### A comparison of minimum direct gaps among crystals of three elements

The table below lists the minimum direct gaps of 11 crystals of three elements, calculated with rev-vdW-DF2 in CP2K. Before these calculations, all structures were relaxed with a different method, r2SCAN+rVV10. Unlike the other columns, the mean atomic mass comes from the formula alone, not from the calculations.

| crystal | mean atomic mass (u) | minimum direct gap (eV) |
|---|---|---|
| SnPbBr4 (P4/nmm) | 107.6 | 1.7 |
| WMoTe4 (Cmm2) | 131.7 | 1.1 |
| PbHCl2 (P2_1/c) | 69.8 | 1.4 |
| SnHCl2 (P2_1/c) | 47.7 | 3.3 |
| HfSeS (Pm) | 96.5 | 0.6 |
| SnPbCl4 (P4/nmm) | 78.0 | 2.3 |
| SnPbF4 (P4/nmm) | 67.0 | 3.5 |
| W2TeSe3 (P3m1) | 122.0 | 1.0 |
| SiHCl2 (P2_1/c) | 25.0 | 4.6 |
| SnSeS (P6_3mc) | 76.6 | 1.0 |
| HCCl2 (P2_1/c) | 21.0 | 5.1 |

- In this set, a higher mean atomic mass generally comes with a smaller minimum direct gap, although the relation is not strict.
- The trend has exceptions. SnPbBr4 has a higher mean atomic mass than SnSeS (107.6 u against 76.6 u), yet its minimum direct gap, 1.7 eV, is larger than that of SnSeS, 1.0 eV.
- For the other crystals the mean minimum direct gap is 2.9 eV, whereas the 3 crystals that contain selenium average 0.9 eV.
- The minimum direct gap drops steadily as we move down the group in SnPbF4 3.5 eV, SnPbCl4 2.3 eV, SnPbBr4 1.7 eV.